# Effective electron mass and minimum direct gap of crystals that contain phosphorus

The table lists the effective electron mass and minimum direct gap of 8 crystals that contain phosphorus, as calculated with rSCAN in GPAW 26.7.0. The calculations were performed on structures previously relaxed at the PBE level. The column of mean atomic masses is taken from the formulas and does not stem from the calculations.

```
crystal     structure  electron mass (mₑ)  minimum direct gap (eV)  mean atomic mass (u)
Li3PO4         Pmn2_1                 0.6                     6.63                 14.47
Al5BP6             Cm                 0.4                     1.46                 27.63
Li3PSe2S2        Fmm2                 0.6                     2.10                 34.23
Al4AsP3         P-43m                 0.3                     1.63                 34.47
Al2Ga2AsP3       Fmm2                 0.4                     1.94                 45.16
AlGaInP3         Imm2                 0.2                     1.76                 50.74
AlGaSbP          Pmm2                 0.2                     0.65                 62.36
AlIn2As2P          Cm                 0.1                     0.89                 72.91
```

Where the effective electron mass is larger, the mean atomic mass is, as a rule, lower. Against this trend, the mean atomic mass of Li3PSe2S2 (34.23 u) is higher than that of Al5BP6 (27.63 u), even though the effective electron mass of Li3PSe2S2 (0.6 mₑ) is larger than that of Al5BP6 (0.4 mₑ). Calculations of this kind do not show whether all of these crystals can be made. Some of them exist only on paper.